Calculated effective hole mass and density for crystals of four elements

For 9 crystals of four elements we now have effective hole mass and density, calculated at the SG4 level in VASP 6.6.1. They are all in the table.

```
crystal,hole mass (mₑ),density (g/cm³)
Al4GaSb2As3 (I-4m2),0.181,4.286
Ga3CuP2Se2 (P-4m2),0.209,4.944
MgZnCd2O4 (Amm2),0.270,5.638
Ga3CuP2S2 (P-4m2),0.338,4.333
Ga2TeSeS (Cc),0.456,4.762
YBi3Se2O4 (Amm2),0.513,8.754
Y3BiSe2O4 (Amm2),0.606,6.696
AlAuSeS (I2_12_12_1),0.815,6.374
ThZrTiO6 (Cm),1.509,6.331
```

The effective hole mass runs from 0.181 mₑ for Al4GaSb2As3 up to 1.509 mₑ for ThZrTiO6. Density and effective hole mass tend to go up together here: where the density is higher, the effective hole mass is mostly larger as well. Not every pair follows it. For YBi3Se2O4 the density is 8.754 g/cm³ and for ThZrTiO6 it is 6.331 g/cm³, but the effective hole mass of YBi3Se2O4 (0.513 mₑ) is smaller than that of ThZrTiO6 (1.509 mₑ). Ga3CuP2Se2 and Ga3CuP2S2 are another exception: Ga3CuP2Se2 has the higher density (4.944 g/cm³ against 4.333 g/cm³), yet its effective hole mass is smaller than that of Ga3CuP2S2 (0.209 mₑ against 0.338 mₑ). The density of AlAuSeS (6.374 g/cm³) is almost that of ThZrTiO6 (6.331 g/cm³), while the effective hole mass is 0.815 mₑ for AlAuSeS and 1.509 mₑ for ThZrTiO6.